**Surface energy and mean nearest-neighbour distance of films with (110) faces**

This page lists the surface energy and mean nearest-neighbour distance of 12 films with (110) faces. I calculated all values with MEAM in LAMMPS 22 Jul 2025.

\begin{tabular}{lrrrr}
\hline
crystal & crystal structure & film & surface energy (J/m²) & mean nearest-neighbour distance (Å) \\
\hline
Al2CoNi(110) & P4/mmm & 4.0 Å & 1.34 & 2.395 \\
NiCu(110) & P4/nmm & 5.3 Å & 1.61 & 2.481 \\
CuPt3(110) & Pmmm & 4.5 Å & 1.66 & 2.644 \\
Pd(110) & fcc & 6.9 Å & 1.73 & 2.664 \\
AlCo(110) & CsCl type & 10.0 Å & 1.77 & 2.422 \\
AlN(110) & zinc blende & 18.5 Å & 1.80 & 1.883 \\
MnFeNi2(110) & Pmmm & 4.2 Å & 1.86 & 2.420 \\
Fe2CoNi(110) & P4/mmm & 6.2 Å & 2.12 & 2.435 \\
Co(110) & fcc & 13.7 Å & 2.25 & 2.448 \\
CoPt(110) & P4/mmm & 7.5 Å & 2.38 & 2.592 \\
TiN(110) & rock salt & 17.8 Å & 2.46 & 2.098 \\
Mo(110) & bcc & 17.9 Å & 2.84 & 2.725 \\
\hline
\end{tabular}

Mean nearest-neighbour distance does not follow surface energy in any obvious way in these data. AlCo(110) and AlN(110) are close in surface energy, at 1.77 J/m² and 1.80 J/m², yet their mean nearest-neighbour distances are 2.422 Å and 1.883 Å.